### Crystals that contain zirconium: band gaps

For 7 crystals that contain zirconium, the band gaps given here were calculated with PBE, using VASP. The structural parameters on which these values rest were obtained in an earlier relaxation with PBEsol. No calculation enters the mean atomic mass, which is determined by the formula of each crystal.

| crystal | structure | band gap (eV) | mean atomic mass (u) |
|---|---|---|---|
| BaZrPt4 | F-43m | 0.00 | 168 |
| ZrTiPb2O6 | R3m | 2.59 | 65 |
| ZrHfGe2O6 | Pmm2 | 1.44 | 51 |
| Zr3N4 | I-43d | 1.54 | 47 |
| ZrVN2 | P4/mmm | 0.00 | 43 |
| ZrCr3CN3 | P3m1 | 0.00 | 38 |
| ZrSiO4 | R-3m | 1.58 | 31 |

Separating the 3 crystals that contain oxygen from the others gives mean band gap values of 1.87 eV and 0.39 eV respectively. Comparing the mean atomic mass with the band gap across the table reveals no evident trend.